## Calculated formation energies of crystals of space group P3m1

The following table lists 9 crystals of space group P3m1 together with their formation energies, values that were obtained from PBE calculations carried out in SIESTA. It should be kept in mind that the mean atomic mass is determined by the formula and is not an outcome of the calculations.

```json
[
  {"crystal": "Ir3Mo7", "mean atomic mass (u)": 124.83, "formation energy (eV/atom)": 0.039},
  {"crystal": "MgCo2O3", "mean atomic mass (u)": 31.69, "formation energy (eV/atom)": -1.299},
  {"crystal": "KNaSn7", "mean atomic mass (u)": 99.23, "formation energy (eV/atom)": -0.114},
  {"crystal": "TiRu3CN3", "mean atomic mass (u)": 50.64, "formation energy (eV/atom)": 0.033},
  {"crystal": "MgHgO2", "mean atomic mass (u)": 64.22, "formation energy (eV/atom)": -1.469},
  {"crystal": "ZrGe2Sn", "mean atomic mass (u)": 88.80, "formation energy (eV/atom)": -0.065},
  {"crystal": "Cs3BiSbBr9", "mean atomic mass (u)": 103.47, "formation energy (eV/atom)": -1.490},
  {"crystal": "Al3In3PN5", "mean atomic mass (u)": 43.87, "formation energy (eV/atom)": -0.509},
  {"crystal": "TaNbN2", "mean atomic mass (u)": 75.47, "formation energy (eV/atom)": -0.964}
]
```

For the crystals considered here, knowing the formation energy says little about the mean atomic mass, as no consistent relation between them can be seen. MgHgO2 and Cs3BiSbBr9 share almost the same formation energy (-1.469 eV/atom as against -1.490 eV/atom), and yet the mean atomic mass of MgHgO2, 64.22 u, stands clearly apart from the 103.47 u of Cs3BiSbBr9. Within this set, Ir3Mo7 has the highest formation energy, at 0.039 eV/atom, whereas Cs3BiSbBr9 has the lowest formation energy, at -1.490 eV/atom.

It should be kept in mind that such calculations do not establish whether every one of these crystals can be synthesised, and some are known only as hypothetical structures.